## Table of distance to the site's neighbours, maximum gap near the Fermi level and change in volume per atom for point defects in crystals that contain gallium

Below, 10 point defects in crystals that contain gallium are listed together with their distance to the site's neighbours, maximum gap near the Fermi level and change in volume per atom. All values were obtained from calculations with PBE in VASP.

```
crystal     crystal structure                                             defect  mean distance to neighbours (Å)  max. gap near the Fermi level (eV)  change in volume (%)
Li2AlGaO4              C222_1                         Si-doped, cell of 32 atoms                           1.6653                               3.747                  0.35
GaN                  wurtzite                                           5.56% Zn                           2.0333                               1.607                  0.28
ScAlGa2N4                P3m1                         Hf-doped, cell of 32 atoms                           2.0495                               2.247                  0.57
YAl4GaN6                   Cm                         Pb-doped, cell of 24 atoms                           2.3194                               1.137                  5.32
Al3Ga3AsP5                 Cm                         Zn-doped, cell of 24 atoms                           2.4089                               1.181                 -0.27
Al3GaAs3P                 R3m                         Zn-doped, cell of 32 atoms                           2.4325                               1.286                 -0.13
Al2GaSb2As               P3m1                         Si-doped, cell of 24 atoms                           2.4420                               0.201                 -2.48
GaP                     I-4m2  6.25% Sn, +2.4% biaxial strain in the (001) plane                           2.5694                               1.082                  1.12
Al2GaAs2P                  Pm                         Se-doped, cell of 24 atoms                           2.5877                               1.196                  2.00
Ga3InP4                   R3m                         Sb-doped, cell of 32 atoms                           2.5888                               0.629                  2.43
```

Values of distance to the site's neighbours extend from 1.6653 Å, calculated for Si-doped Li2AlGaO4, up to 2.5888 Å, calculated for Sb-doped Ga3InP4. Crystals with a larger maximum gap near the Fermi level tend to have a smaller distance to the site's neighbours. One departure is seen for Zn-doped Al3GaAs3P, whose maximum gap near the Fermi level of 1.286 eV is larger than the 1.137 eV of Pb-doped YAl4GaN6, while its distance to the site's neighbours of 2.4325 Å is larger than the 2.3194 Å of Pb-doped YAl4GaN6. Crystals that contain phosphorus, 5 in number, average 2.5175 Å in distance to the site's neighbours, while the remaining crystals average 2.1019 Å.